Results for lead-doped crystals that contain nitrogen: substitution energy, density of states near the Fermi level and distance to the site's neighbours

This table covers 12 lead-doped crystals that contain nitrogen. Their substitution energy, density of states near the Fermi level and distance to the site's neighbours come from r2SCAN calculations run in the unnamed plane-wave code.

| crystal | crystal structure | defect | substitution energy (eV) | DOS within 0.4 eV of the Fermi level (states/eV per atom) | mean distance to neighbours (Å) |
|---|---|---|---|---|---|
| ZrTi4N5 | C2/m | Pb-doped, cell of 30 atoms | 8.527 | 0.38 | 2.3731 |
| HfTi2CN2 | Imm2 | Pb-doped, cell of 30 atoms | 8.326 | 0.34 | 2.3636 |
| HfTi4N4 | I4/m | Pb-doped, cell of 36 atoms | 7.797 | 0.46 | 2.4078 |
| Hf3Ti3C2N4 | Cm | Pb-doped, cell of 36 atoms | 7.636 | 0.26 | 2.4363 |
| Zr7HfN8 | C2/m | Pb-doped, cell of 32 atoms | 6.902 | 0.31 | 2.4810 |
| ZrHfN2 | P-1 | Pb-doped, cell of 32 atoms | 6.834 | 0.28 | 2.4861 |
| Zr5HfN6 | P-1 | Pb-doped, cell of 24 atoms | 6.778 | 0.30 | 2.4831 |
| Ti2AlN | P6_3/mmc | Pb-doped, cell of 32 atoms | 5.132 | 0.42 | 2.6906 |
| ZrTiInN | P-6m2 | Pb-doped, cell of 32 atoms | 0.616 | 0.51 | 3.0929 |
| Sc3InN | Pm-3m | Pb-doped, cell of 35 atoms | 0.271 | 0.48 | 3.1692 |
| Ga4SbAs2N | Pmm2 | Pb-doped, cell of 32 atoms | 0.097 | 0.08 | 2.6572 |
| Sc6In2CN | Fm-3m | Pb-doped, cell of 40 atoms | 0.069 | 0.36 | 3.2017 |

Where the distance to the site's neighbours is larger, the substitution energy is usually lower. Compare Pb-doped ZrTiInN with Pb-doped Ga4SbAs2N: the distance to the site's neighbours is 3.0929 Å against 2.6572 Å, while the substitution energy is 0.616 eV against 0.097 eV, so Pb-doped ZrTiInN has the higher substitution energy despite the larger distance to the site's neighbours. Pb-doped ZrTi4N5 has the highest substitution energy, 8.527 eV, while Pb-doped Sc6In2CN has the lowest, 0.069 eV. Pb-doped Ti2AlN and Pb-doped Ga4SbAs2N match closely in distance to the site's neighbours (2.6906 Å, 2.6572 Å) yet not in substitution energy (5.132 eV, 0.097 eV).

The defects carry no charge, and the energies assume exchange of atoms with the pure elements.